### Crystals that contain silicon, calculated density and mean nearest-neighbour distance

Calculations with vdW-DF3-opt2 in Quantum ESPRESSO 7.5 gave the density and mean nearest-neighbour distance of 9 crystals that contain silicon, which are listed here. The column of mean atomic mass follows from composition alone.

| crystal | mean atomic mass (u) | density (g/cm³) | mean nearest-neighbour distance (Å) |
|---|---|---|---|
| Si5C (I-4m2) | 25 | 2.541 | 2.1731 |
| MgSiAs2 (I-42d) | 51 | 3.528 | 2.4418 |
| ZnCu2SiSe2S2 (C2) | 55 | 4.717 | 2.2573 |
| Ti3MoSi2 (Fmm2) | 49 | 5.464 | 2.5532 |
| ZnSiBiSb (I2_12_12_1) | 106 | 6.050 | 2.6441 |
| TiNi6Si4 (P-6m2) | 47 | 6.518 | 2.2891 |
| HfMoSi (Fmmm) | 101 | 10.425 | 2.6116 |
| ZrHfTa2Si2 (Fmm2) | 115 | 11.102 | 2.6622 |
| Ta3MoSi2 (Fmm2) | 116 | 12.312 | 2.5808 |

Crystals with a larger mean nearest-neighbour distance tend to have a higher mean atomic mass. Ti3MoSi2 and ZnCu2SiSe2S2 run against this tendency: Ti3MoSi2 has the larger mean nearest-neighbour distance (2.5532 Å against 2.2573 Å), yet its mean atomic mass is lower (49 u against 55 u). The largest mean nearest-neighbour distance in the table belongs to ZrHfTa2Si2, at 2.6622 Å. The smallest mean nearest-neighbour distance belongs to Si5C, at 2.1731 Å.